# Table of effective hole masses for crystals of space group C2/c that contain oxygen

The table below lists the effective hole masses of 6 crystals of space group C2/c that contain oxygen, as calculated with PBEsol in CP2K. Before the present calculations, all structures were relaxed with r2SCAN. The mean atomic mass is included for reference. It is derived from the formula, not from the calculations. Some of these crystals exist only on paper, and calculations of this kind do not show whether all of them can be made.

| crystal | hole mass (mₑ) | mean atomic mass (u) |
|---|---|---|
| Ta2O5 | 3.6 | 63.1 |
| ZnSi2SnO6 | 3.6 | 33.6 |
| GaCuW2O8 | 2.1 | 52.4 |
| YTaO4 | 1.8 | 55.6 |
| YNbO4 | 1.8 | 41.0 |
| InCuW2O8 | 1.7 | 56.2 |

For this set, the mean atomic mass and the effective hole mass appear to be unrelated.